## Minimum direct gaps of crystals that contain aluminium

The minimum direct gaps given here for 18 crystals that contain aluminium are results of RPBE calculations carried out with GPAW 26.7.0. Relaxation of the crystal structures had been carried out with PBEsol in advance. Mean atomic masses are taken from the chemical formula and are not results of the calculations.

```
crystal              mean atomic mass (u)  minimum direct gap (eV)
Al3InO6 (Pc)                           29                      3.7
SrHfAl2O6 (P4/mmm)                     42                      2.9
VAlO4 (I4_1/a)                         24                      2.1
Al3Ga2P5 (Imm2)                        38                      1.8
Al5GaAg6O12 (P-31m)                    43                      1.6
AlGa2AsP2 (P3m1)                       51                      1.5
Al5InAg6O12 (P-31m)                    45                      1.5
AlInAsP (Cc)                           62                      1.4
AlIn2P3 (P3m1)                         58                      1.4
ScAlN2 (I4_1/amd)                      25                      1.1
ScAlGa4In2Se12 (P1)                    76                      0.9
AlInAsP (R3m)                          62                      0.9
AlGa5In2P8 (P3m1)                      53                      0.9
AlGa3SbAs2P (Pm)                       67                      0.6
AlIn2N3 (P3m1)                         50                      0.4
AlIn2As3 (P3m1)                        80                      0.4
AlIn2P2N (Imm2)                        55                      0.2
Al2In2SbP3 (Amm2)                      62                      0.2
```

For AlIn2N3 0.4 eV, AlIn2P3 1.4 eV, AlIn2As3 0.4 eV, differing only in one element taken down a group, no consistent direction of the minimum direct gap is found. The minimum direct gap mostly decreases as the mean atomic mass increases. This does not hold for AlInAsP (Cc) and AlIn2N3. The mean atomic mass of AlInAsP (Cc) is higher, 62 u against 50 u, while its minimum direct gap is larger, 1.4 eV against 0.4 eV. In addition, ScAlGa4In2Se12 deviates from the tendency when compared with AlIn2P2N. Its mean atomic mass is higher (76 u compared with 55 u), whereas its minimum direct gap is larger than that of AlIn2P2N (0.9 eV compared with 0.2 eV). For the 5 crystals that contain oxygen, the minimum direct gap averages 2.4 eV. The remaining crystals average 0.9 eV.